I calculated the net spin moment per atom and mean nearest-neighbour distance of 16 films that contain iron with PBEsol, using VASP, and the values are collected below.

| crystal | crystal structure | film | net moment per atom (μB) | mean nearest-neighbour distance (Å) |
|---|---|---|---|---|
| FeNiB2(010) | Pmc2_1 | 3.9 Å | 0.48 | 1.86 |
| MnFeCo2B4(010) | – | 8 Å, Mn at the surface | 0.47 | 1.92 |
| AlFe3Co2(110) | P4/mmm | 3.9 Å | 1.84 | 2.33 |
| FeCo4(100) | C2/m | 7.1 Å | 1.85 | 2.38 |
| Fe3Co2(010) | Fmmm | 5.9 Å | 2.26 | 2.38 |
| FeCoNi2(110) | Pmmm | 6.0 Å | 1.45 | 2.42 |
| FeNi3Pt(100) | – | 7 Å, Pt at the surface | 0.99 | 2.42 |
| GdFe2Ge2(100) | I4/mmm | 8.0 Å | 1.95 | 2.43 |
| Fe2NiRu(110) | P4/mmm | 8.4 Å | 1.20 | 2.44 |
| Fe2CoPt(001) | Cmcm | 8.1 Å | 1.95 | 2.44 |
| Fe2Ni3Ru(110) | – | 10 Å, Ru at the surface | 1.31 | 2.44 |
| Mn2Fe3Ni5(110) | – | 9 Å, Mn at the surface | 1.85 | 2.44 |
| MnFe2Ni3(110) | – | 10 Å, Mn at the surface | 1.82 | 2.45 |
| FeSn2(101) | I4/mcm | 4.1 Å | 0.72 | 2.53 |
| Fe3Pd(111) | Cu3Au type | 8.5 Å | 2.13 | 2.54 |
| Mn3FeTe4(10-10) | P-3m1 | 3.5 Å | 1.73 | 2.64 |

There is no clear pattern connecting the net spin moment per atom with the mean nearest-neighbour distance in these data.